Work function and density of states near the Fermi level of films with (100) faces

Below are 11 films with (100) faces with their work function and density of states near the Fermi level. All values were calculated in VASP 6.6.1 at the optB86b-vdW level. These calculations use geometries relaxed earlier with PBEsol.

| crystal | crystal structure | film | work function (eV) | DOS within 0.2 eV of the Fermi level (states/eV per atom) |
|---|---|---|---|---|
| WMo(100) | Cmmm | 9.4 Å | 4.3 | 0.999 |
| LaCoSi(100) | P4/nmm | 6.0 Å | 3.1 | 0.893 |
| IrO2(100) | rutile | 13.5 Å | 6.3 | 0.717 |
| NbNi3(100) | Pmmn | 8.4 Å | 4.9 | 0.713 |
| WMoSi2Ge2(100) | C2/m | 8.0 Å | 4.6 | 0.632 |
| W3Si4Ge2(100) | Fmm2 | 9.2 Å | 4.6 | 0.585 |
| Ir2SO3(100) | – | 9 Å, S at the surface | 5.5 | 0.508 |
| NbGa3(100) | I4/mmm | 9.4 Å | 4.6 | 0.484 |
| Nb2SbAsP2(100) | – | 8 Å, Sb at the surface | 4.0 | 0.472 |
| CoNi2PtSi4(100) | P2_1/m | 7.7 Å | 5.2 | 0.452 |
| SiC(100) | Ama2 | 7.2 Å | 4.7 | 0.195 |

IrO2(100) has the largest work function, at 6.3 eV. LaCoSi(100) has the smallest, at 3.1 eV. No clear trend links the work function to the density of states near the Fermi level here.